### Point defects in crystals that contain oxygen: change in volume per atom and distance to the site's neighbours

The chgnet package was used with CHGNet 0.3.0 to calculate the change in volume per atom and distance to the site's neighbours of the 13 point defects in crystals that contain oxygen tabulated below.

| crystal | crystal structure | defect | change in volume (%) | mean distance to neighbours (Å) |
|---|---|---|---|---|
| CoAgO2 | P6_3/mmc | 8.33% Zn | 1.102 | 2.08 |
| SrZrO3 | cubic perovskite | 8.33% N | 0.584 | 2.10 |
| ScAlO3 | R3c | Cd-doped, cell of 40 atoms | 5.286 | 2.25 |
| TeO3 | R-3c | N-doped, cell of 32 atoms | 0.444 | 1.99 |
| GeO2 | P3_121 | 16.7% N | −2.138 | 1.86 |
| MgZnO2 | P-6m2 | Ga-doped, cell of 32 atoms | 0.455 | 2.00 |
| Cu4O3 | I4_1/amd | 16.7% N | −0.677 | 1.89 |
| V2Mn2O7 | C2/m | In-doped, cell of 33 atoms | 1.361 | 2.20 |
| Ti2CoNiO6 | R3 | Fe-doped, cell of 40 atoms | 0.366 | 2.14 |
| IrO2 | Pa-3 | In-doped, cell of 24 atoms | 2.499 | 2.17 |
| SiGeO4 | Cmmm | Sn-doped, cell of 24 atoms | 3.664 | 2.02 |
| GaInO3 | R3c | 25% Cd | 1.158 | 2.33 |
| SrCu2O2 | I4_1/amd | 12.5% F | 0.679 | 2.05 |

There is a broad tendency for a larger change in volume per atom to go with a larger distance to the site's neighbours. Sn-doped SiGeO4 and Fe-doped Ti2CoNiO6 go against this tendency. The change in volume per atom of Sn-doped SiGeO4 is larger (3.664 % compared with 0.366 %), but its distance to the site's neighbours, at 2.02 Å, is smaller than the 2.14 Å of Fe-doped Ti2CoNiO6. In-doped IrO2 is a further exception: its change in volume per atom of 2.499 % is larger than the 1.158 % of GaInO3 with 25% Cd, yet its distance to the site's neighbours of 2.17 Å is smaller than that of GaInO3 with 25% Cd (2.33 Å). At 5.286 %, the change in volume per atom of Cd-doped ScAlO3 is the largest in the table, whereas that of GeO2 with 16.7% N, at −2.138 %, is the smallest.